**Results for films with (111) faces: mean nearest-neighbour distance and surface energy**

The table below lists mean nearest-neighbour distance and surface energy for 16 films with (111) faces, all calculated with PBE in Quantum ESPRESSO.

```
crystal     crystal structure    film  mean nearest-neighbour distance (Å)  surface energy (J/m²)
BaCl2(111)           fluorite   8.5 Å                               3.1668                    0.2
Ag2O(111)               Pn-3m   8.3 Å                               2.0890                    0.5
LiCd(111)               Fd-3m  15.5 Å                               2.8487                    0.6
La3Ga(111)         Cu3Au type  14.3 Å                               3.3240                    0.7
Cu2O(111)               Pn-3m  12.4 Å                               1.8588                    0.7
Au(111)                   bcc   4.8 Å                               2.7631                    0.9
FeSi2(111)           fluorite   6.2 Å                               2.2874                    1.3
Cu3Pd(111)         Cu3Au type   4.3 Å                               2.5803                    1.4
Cu3Pt(111)         Cu3Au type   6.5 Å                               2.5981                    1.4
Pt(111)                   fcc   6.9 Å                               2.8053                    1.6
HfRh3(111)         Cu3Au type   6.8 Å                               2.7304                    2.2
Ir(111)                   fcc   4.5 Å                               2.6685                    2.3
Ru(111)                   fcc  17.6 Å                               2.6497                    2.3
ZrIr3(111)         Cu3Au type  13.8 Å                               2.7668                    2.4
Ta(111)                   bcc   6.7 Å                               2.7016                    2.8
Mo(111)                   bcc   4.6 Å                               2.4655                    3.0
```

The surface energy is highest for Mo(111), at 3.0 J/m², and lowest for BaCl2(111), at 0.2 J/m². We could not find any clear link between mean nearest-neighbour distance and surface energy in these results. Au(111) and HfRh3(111) have nearly the same mean nearest-neighbour distance (2.7631 Å and 2.7304 Å), but their values for surface energy differ clearly: 0.9 J/m² against 2.2 J/m².